# Calculated values of distance to the site's neighbours and change in volume per atom for point defects in crystals that contain oxygen

All values in the table below are results of calculations with SevenNet-l3i5 in SevenNet. They give the distance to the site's neighbours and change in volume per atom of 19 point defects in crystals that contain oxygen.

| crystal | crystal structure | defect | mean distance to neighbours (Å) | change in volume (%) |
|---|---|---|---|---|
| BaWO4 | I4_1/a | Sr-doped, cell of 24 atoms | 2.7111 | -3.3 |
| In2O3 | R-3c | 25% Li | 2.2311 | -2.1 |
| TiZnO3 | R3c | 25% Al | 1.9490 | -2.1 |
| MnAlO3 | P-1 | N-doped, cell of 30 atoms | 1.9482 | -0.2 |
| Sr2TiO4 | I4/mmm | V-doped, cell of 35 atoms | 1.9618 | -0.1 |
| MgZn2CdO4 | Amm2 | 12.5% Ag | 2.2811 | -0.1 |
| B6O | R-3m | 12.5% N | 1.4912 | 0.0 |
| Al2NiO4 | spinel | Cu-doped, cell of 28 atoms | 1.9690 | 0.1 |
| TiO2 | P4_2/mnm | Rh-doped, cell of 48 atoms | 2.0166 | 0.6 |
| KLaTi2O6 | P4/mmm | 4.17% N | 1.8756 | 0.8 |
| SrCuO2 | Cmcm | 6.25% P | 2.2071 | 1.0 |
| Si2GeO6 | C2 | 12.5% Al | 1.7518 | 1.9 |
| InBO3 | R-3c | F-doped, cell of 40 atoms | 1.4700 | 2.2 |
| Ru3PbO8 | C2/m | Sb-doped, cell of 24 atoms | 2.0144 | 2.3 |
| Ta2O5 | Cmmm | Ge-doped, cell of 28 atoms | 1.9588 | 2.5 |
| Ga4SnO8 | C2/m | 6.25% Cl | 2.5461 | 2.6 |
| MgZn4O5 | R3m | 25% Ga | 1.9994 | 2.9 |
| ZnCdO2 | P3m1 | Cl-doped, cell of 36 atoms | 2.5548 | 3.1 |
| BaTaO3 | R-3m | 14.3% La, −2% biaxial strain in the (111) plane | 2.2984 | 3.7 |

The change in volume per atom ranges from -3.3 % for Sr-doped BaWO4 to 3.7 % for BaTaO3 with 14.3% La. A relation between the distance to the site's neighbours and the change in volume per atom is not apparent from these data. A similar distance to the site's neighbours does not imply a similar change in volume per atom. For V-doped Sr2TiO4 and MgZn4O5 with 25% Ga the distance to the site's neighbours is 1.9618 Å and 1.9994 Å, while the change in volume per atom is -0.1 % and 2.9 %.